# Table of effective electron mass, density and effective hole mass: crystals that contain tellurium

Calculated values of effective electron mass, density and effective hole mass are given below for 6 crystals that contain tellurium. All calculations used LDA and were run in VASP.

```
crystal      structure  electron mass (mₑ)  density (g/cm³)  hole mass (mₑ)
KTlTeCl6         F-43m                0.43             4.17           2.215
NaLiZn3Te4       F-43m                0.11             5.10           0.249
Mg3Cd4HgTe8         Pm                0.08             5.49           0.208
AlGaAg2Te4         I-4                0.07             5.88           0.151
Zn3Cd2Te4Se       Imm2                0.07             5.94           0.163
Mg2CdHg2Te5      I-4m2                0.06             6.03           0.149
```

At the top of the range for density is Mg2CdHg2Te5, with 6.03 g/cm³. At the bottom is KTlTeCl6, with 4.17 g/cm³. Crystals whose density is higher mostly show a smaller effective electron mass. Splitting the table, the 3 crystals that contain cadmium give a mean density of 5.82 g/cm³ and the others 5.05 g/cm³.

Calculations of this kind do not show whether all of these crystals can be made, and some exist only on paper.